## Density, formation energy and mean nearest-neighbour distance of selected crystals that contain selenium

Here are density, formation energy and mean nearest-neighbour distance of 6 crystals that contain selenium. Every number comes from a PET-OMAD-S calculation in UPET 0.3.1.

```
crystal,structure,density (g/cm³),formation energy (eV/atom),mean nearest-neighbour distance (Å)
CdPb2SeS2,I4/mmm,7.542,-0.5146,2.7970
Cd2TeSe,P3m1,5.752,-0.4535,2.6809
MgCdSe2,P-6m2,4.748,-0.8256,2.6333
Na2BiSbSeS3,Pmm2,4.969,-0.6889,2.7690
PdTeSe,Pca2_1,8.068,-0.3012,2.6134
Zn2InAuSe4,I-42m,6.393,-0.4455,2.4899
```

Crystals with a higher density tend to have a higher formation energy as well, though not without exceptions. CdPb2SeS2 goes against this: its density is higher than that of Cd2TeSe (7.542 g/cm³ against 5.752 g/cm³), yet its formation energy is lower (-0.5146 eV/atom against -0.4535 eV/atom). Formation energy ranges from -0.8256 eV/atom for MgCdSe2 to -0.3012 eV/atom for PdTeSe.